This table contains 6 crystals of space group P3m1. Their effective electron mass, effective hole mass and formation energy were computed in Quantum ESPRESSO with LDA.

```json
[
  {"crystal": "TiSi3C4", "electron mass (mₑ)": 1.0, "hole mass (mₑ)": 0.74, "formation energy (eV/atom)": -0.17},
  {"crystal": "HfSi2C3", "electron mass (mₑ)": 0.7, "hole mass (mₑ)": 0.27, "formation energy (eV/atom)": -0.07},
  {"crystal": "Al3As2P", "electron mass (mₑ)": 0.3, "hole mass (mₑ)": 0.30, "formation energy (eV/atom)": -0.51},
  {"crystal": "Cu5AgCl6", "electron mass (mₑ)": 0.2, "hole mass (mₑ)": 0.84, "formation energy (eV/atom)": -0.52},
  {"crystal": "InAlN2", "electron mass (mₑ)": 0.2, "hole mass (mₑ)": 0.44, "formation energy (eV/atom)": -0.85},
  {"crystal": "Zn2HgS3", "electron mass (mₑ)": 0.1, "hole mass (mₑ)": 0.26, "formation energy (eV/atom)": -0.64}
]
```

- The lowest formation energy was calculated for InAlN2 and the highest for HfSi2C3, with values of -0.85 eV/atom and -0.07 eV/atom respectively.
- Where the formation energy is higher, the effective electron mass is mostly larger too.
- An exception is found in HfSi2C3 and TiSi3C4: the formation energy of HfSi2C3 is higher (-0.07 eV/atom against -0.17 eV/atom), yet its effective electron mass is smaller (0.7 mₑ against 1.0 mₑ).